This brief records the work function, density of states near the Fermi level and mean nearest-neighbour distance calculated for 8 films that contain antimony. All values came from PBEsol calculations run in VASP.

```
crystal          crystal structure                    film  work function (eV)  DOS within 0.2 eV of the Fermi level (states/eV per atom)  mean nearest-neighbour distance (Å)
NiCuSb2(11-20)               P-3m1                   6.1 Å               4.677                                                        0.5                                 2.53
NiSb(10-10)              NiAs type                  10.2 Å               4.520                                                        0.6                                 2.52
NiSb2(010)                    Pnnm                  15.7 Å               4.514                                                        0.5                                 2.49
VGe2Sb(11-20)                  R3m                   5.4 Å               4.278                                                        0.5                                 2.51
ReSb4(010)                     P-1                   6.5 Å               4.275                                                        0.6                                 2.61
AlSb(100)                    I-4m2                  21.7 Å               4.227                                                        0.3                                 2.81
TaMo2SbN2(110)                P4mm                   4.4 Å               4.160                                                        0.7                                 2.04
Sc2GaPd2Sb(110)                  –  9 Å, Ga at the surface               3.559                                                        0.5                                 2.59
```

Of all entries, NiCuSb2(11-20) gave the largest work function (4.677 eV) and Sc2GaPd2Sb(110) the smallest (3.559 eV). No clear relation between the work function and the mean nearest-neighbour distance appeared in this table. For the 3 entries that contain nickel, the mean work function came to 4.570 eV. For the others it came to 4.100 eV.